### Comparison of elastic constant C11, formation energy and Poisson's ratio across crystals of space group P6_3mc that contain carbon

Calculations with PET-OMat-S in UPET gave the elastic constant C11, formation energy and Poisson's ratio of the 7 crystals of space group P6_3mc that contain carbon shown below. The column of mean atomic mass derives from composition alone.

```
crystal,C11 (GPa),mean atomic mass (u),formation energy (eV/atom),Poisson's ratio
GePb3C2,77.17,120,1.1537,0.332
GeSn2C,93.07,81,0.6397,0.298
TaSiC2,342.35,58,0.0754,0.311
Ge3C,127.85,57,0.5475,0.266
NbSiC2,327.02,36,0.1451,0.316
TiCrAlC,274.87,35,-0.4794,0.193
VSiC2,337.48,26,0.0840,0.310
```

Crystals with a higher formation energy tend to have a lower elastic constant C11. Compare VSiC2 and TiCrAlC. The formation energy is higher for VSiC2 (0.0840 eV/atom) than for TiCrAlC (−0.4794 eV/atom), while the elastic constant C11 is higher for VSiC2 (337.48 GPa) than for TiCrAlC (274.87 GPa). In the series VSiC2 337.48 GPa, NbSiC2 327.02 GPa, TaSiC2 342.35 GPa, only one element changes, moving down its group, but the elastic constant C11 neither rises nor falls throughout.